### Crystals of two elements, calculated Debye temperature and density of states near the Fermi level

Below are Debye temperature and density of states near the Fermi level of 7 crystals of two elements. All values come from PBEsol calculations in SIESTA.

| crystal | structure | elastic Debye temperature (K) | DOS within 0.2 eV of the Fermi level (states/eV per atom) |
|---|---|---|---|
| NiSi2 | fluorite | 470.7 | 0.290 |
| LiBi | P4/mmm | 162.2 | 0.325 |
| ZrS | NiAs type | 500.3 | 0.395 |
| InPb | R-3m | 85.1 | 0.441 |
| NbP | NiAs type | 565.3 | 0.424 |
| NbZn3 | Cu3Au type | 440.3 | 0.336 |
| LaGe3 | Cu3Au type | 299.1 | 0.587 |

The Debye temperature varies without clear regard to the density of states near the Fermi level. The density of states near the Fermi level ranges from 0.290 states/eV per atom for NiSi2 to 0.587 states/eV per atom for LaGe3.